### Computed values for tellurium-doped crystals that contain bromine: substitution energy and distance to the site's neighbours

Using PBEsol as implemented in GPAW 26.7.0, the substitution energy and distance to the site's neighbours were computed for 9 tellurium-doped crystals that contain bromine. The table summarizes these values.

| crystal | crystal structure | defect | substitution energy (eV) | mean distance to neighbours (Å) |
|---|---|---|---|---|
| SrLi4Se2Br2 | P4/mmm | Te-doped, cell of 36 atoms | 0.855 | 2.6371 |
| Ge2PBr | – | Te-doped, sheet, cell of 32 atoms | 1.530 | 2.6650 |
| Ge4P2BrCl | – | Te-doped, sheet, cell of 32 atoms | 1.719 | 2.6836 |
| WAsBr | – | Te-doped, sheet, cell of 36 atoms | −0.145 | 2.7339 |
| LiCrPBr | P3m1 | Te-doped, cell of 36 atoms | 1.390 | 2.7449 |
| Na4PBr | R-3m | Te-doped, cell of 24 atoms | 1.016 | 3.1311 |
| CsBr | CsCl type | Te-doped, cell of 32 atoms | 3.364 | 3.7741 |
| Cs2IBr | I4/mmm | Te-doped, −0.8% biaxial strain in the (001) plane, cell of 32 atoms | 3.150 | 3.8657 |
| Cs2BrCl | P4/mmm | Te-doped, +1.2% biaxial strain in the (001) plane, cell of 32 atoms | 3.365 | 3.9548 |

In general, the distance to the site's neighbours is larger where the substitution energy is higher, with some exceptions. Not every pair follows this rule. With 1.719 eV against 1.016 eV, Te-doped Ge4P2BrCl has a higher substitution energy than Te-doped Na4PBr, but its distance to the site's neighbours is smaller: 2.6836 Å compared with 3.1311 Å. Te-doped Ge2PBr also departs from the tendency. Its substitution energy of 1.530 eV is higher than the −0.145 eV of Te-doped WAsBr, yet its distance to the site's neighbours, 2.6650 Å, is smaller than that of Te-doped WAsBr, which is 2.7339 Å. Grouping the table shows a difference in distance to the site's neighbours: a mean of 3.8649 Å for the 3 crystals that contain caesium, and 2.7659 Å for the rest. The values of distance to the site's neighbours span the interval between Te-doped SrLi4Se2Br2, at 2.6371 Å, and Te-doped Cs2BrCl, at 3.9548 Å. Each defect is taken to be neutral, and its energy is computed for atoms exchanged with the pure elements.